**Table of minimum direct gap, mean nearest-neighbour distance and density for crystals that contain carbon**

GPAW calculations at the PBEsol level provide the minimum direct gap, mean nearest-neighbour distance and density listed here for 10 crystals that contain carbon. Unlike the other columns, the mean atomic mass comes directly from the formula.

| crystal | structure | minimum direct gap (eV) | mean nearest-neighbour distance (Å) | density (g/cm³) | mean atomic mass (u) |
|---|---|---|---|---|---|
| ScZnInC2 | P-4m2 | 0.427 | 2.24 | 5.520 | 49.8 |
| Si4PbC5 | I-4 | 2.317 | 1.92 | 5.449 | 38.0 |
| ZnCd2C3N6 | C2/m | 2.408 | 1.50 | 4.708 | 34.2 |
| Si3Ge2C3 | Fmm2 | 0.471 | 1.99 | 4.166 | 33.2 |
| Si4GeC5 | I-4m2 | 1.468 | 1.90 | 3.796 | 24.5 |
| Si6GeC5 | P31m | 1.389 | 1.94 | 3.533 | 25.1 |
| TiC3O8 | C2 | 2.549 | 1.41 | 3.320 | 17.7 |
| SiC | Amm2 | 0.233 | 1.79 | 3.054 | 20.0 |
| B4C | R-3m | 1.480 | 1.61 | 2.506 | 11.1 |
| CaC2 | I4/mmm | 2.163 | 1.69 | 2.305 | 21.4 |

Where the minimum direct gap is larger, the mean nearest-neighbour distance tends to be smaller. Against the tendency, Si6GeC5 has a larger minimum direct gap than SiC (1.389 eV against 0.233 eV) and still a mean nearest-neighbour distance that is larger, 1.94 Å against 1.79 Å.